For 7 crystals of space group Imm2, the band gaps were calculated with BLYP using Quantum ESPRESSO, and the results are collected in the following table. The atomic positions and cell shapes were optimized in advance with another method, r2SCAN. The mean atomic mass is not a result of the calculations. It follows directly from the chemical formula.

```
crystal,mean atomic mass (u),band gap (eV)
Mg2Cu3O5,32,0.0
TiMo3N2,61,0.0
TiFePbBiO6,62,0.7
Zn5TeSeS3,63,1.1
AlIn2As2P,73,0.5
Mg2Hg3O5,73,0.4
TiW3N2,105,0.0
```

A similar mean atomic mass does not guarantee a similar band gap. For TiMo3N2 the two values are 61 u and 0.0 eV, and for TiFePbBiO6 they are 62 u and 0.7 eV. No clear connection between the mean atomic mass and the band gap can be seen among these crystals.